# Crystals of two elements compared by elastic constant C11 and density

Here you will find 13 crystals of two elements, each with its elastic constant C11 and density as calculated in VASP 6.6.1 at the PBEsol level.

```
crystal     structure  C11 (GPa)  density (g/cm³)
AgIr3          P4/mmm     556.57           19.357
CoPt           P4/mmm     485.96           16.337
Mn3Pt      Cu3Au type     471.61           12.898
AlRe3           Fm-3m     405.92           16.995
AgPt           P4/mmm     324.61           16.004
Zn2C     antifluorite     310.65            6.992
ScRh3      Cu3Au type     283.69           10.115
ZrFe2     cubic Laves     245.73            8.136
Si2C            I-4m2     212.07            2.933
Ga2Cu       CdI2 type     111.78            7.620
GdAg        CsCl type      89.70            9.349
CdP2           I4_122      64.71            4.446
InSb      zinc blende      61.03            5.666
```

Of all the crystals listed, AgIr3 comes out with the highest density (19.357 g/cm³), while Si2C has the lowest (2.933 g/cm³). The elastic constant C11 mostly rises along with the density. GdAg does not fit this tendency. Its density is higher than that of Zn2C (9.349 g/cm³ against 6.992 g/cm³), yet its elastic constant C11 is lower (89.70 GPa against 310.65 GPa). InSb and Si2C are a further exception. InSb has the higher density (5.666 g/cm³ against 2.933 g/cm³), yet its elastic constant C11 is lower (61.03 GPa against 212.07 GPa). For the 3 crystals that contain platinum, the mean density is 15.080 g/cm³, while the other crystals average 9.161 g/cm³.